The table below lists the outward shift of the neighbours, gap between filled and empty levels and defect formation energy of 7 oxygen vacancies, which I calculated with PBEsol in the unnamed code.

| crystal | crystal structure | defect | mean outward shift of neighbours (Å) | gap between filled and empty levels (eV) | defect formation energy (eV) |
|---|---|---|---|---|---|
| ScZnAlO4 | R3m | O vacancy (next to 1 Al and 3 Sc), −3% biaxial strain in the (0001) plane, cell of 27 atoms | -0.01 | 0.663 | 6.7 |
| ZrTiPb2O6 | Cm | O vacancy (next to 1 Ti and 1 Zr), cell of 29 atoms | 0.04 | 0.799 | 5.0 |
| K2WO4 | C2/m | O vacancy (site 1 of 3), cell of 27 atoms | 0.31 | 2.456 | 4.9 |
| ScV2AgO7 | C2 | O vacancy (site 1 of 4), cell of 32 atoms | -0.01 | 1.846 | 4.3 |
| Al3GaO6 | Cm | O vacancy (site 6 of 6), cell of 29 atoms | -0.05 | 2.585 | 6.5 |
| CaHf2PbO6 | Imm2 | O vacancy (site 1 of 3), cell of 39 atoms | 0.11 | 1.151 | 6.0 |
| CdO | P4_2/mnm | O vacancy, cell of 31 atoms | -0.23 | 1.034 | 2.4 |

I get the highest defect formation energy for the O vacancy in ScZnAlO4, at 6.7 eV, and the lowest defect formation energy for the O vacancy in CdO, at 2.4 eV. There is no clear tendency linking gap between filled and empty levels and defect formation energy among these entries.

Defect energies are for neutral defects, with atoms exchanged with the pure elements.